Table of maximum zone-centre phonon frequency without LO shift, minimum optical phonon frequency, bulk modulus and elastic constant C44 for crystals of four elements

The table lists maximum zone-centre phonon frequency without LO shift, minimum optical phonon frequency, bulk modulus and elastic constant C44 for 13 crystals of four elements, calculated at the PET-MAD-S 1.6 level with UPET.

```
crystal     structure  max. phonon at Γ, no LO shift (cm⁻¹)  min. optical phonon at Γ (cm⁻¹)  bulk modulus (GPa)  C44 (GPa)
SnPbTeS        P4/mmm                                 100.5                           -148.4               46.24      11.13
Ge2Sn2Se3S       R-3m                                 223.4                           -101.6               55.57      46.53
Sr6SiSN2       P4/mmm                                 459.1                            -64.3               51.79      20.99
Ba2MgWSe6       Fm-3m                                 270.4                            -49.9               58.21      22.67
GaInSbAs         P3m1                                 238.1                             47.5               52.07      23.24
Ga4GeSb2Se      I-42m                                 270.9                             61.7               51.68      37.53
BaSrBrN           R3m                                 356.0                             69.0               43.05      24.90
NaInW2O8          I-4                                 921.0                             76.1               98.22      16.07
Ti3Nb2V2N7        R3m                                 616.3                             88.0              271.06     177.39
TiNb4C2N3        R-3m                                 601.4                             90.3              258.14     157.88
NbMo3C2N2        P3m1                                 624.2                            103.6              264.76     177.86
NaAsNF            R3m                                 585.2                            110.0               70.11      33.23
ScGa6InN8       P-42m                                 703.9                            126.1              174.39     123.87
```

As a rule, though not strictly, maximum zone-centre phonon frequencies without LO shift and bulk moduli rise together in this table. The tendency does not hold for BaSrBrN and Ge2Sn2Se3S. With a higher maximum zone-centre phonon frequency without LO shift (356.0 cm⁻¹ against 223.4 cm⁻¹), BaSrBrN still has a lower bulk modulus (43.05 GPa against 55.57 GPa).

Where the phonon table shows a negative frequency, the frequency is imaginary. This indicates that the crystal is not stable in the listed structure.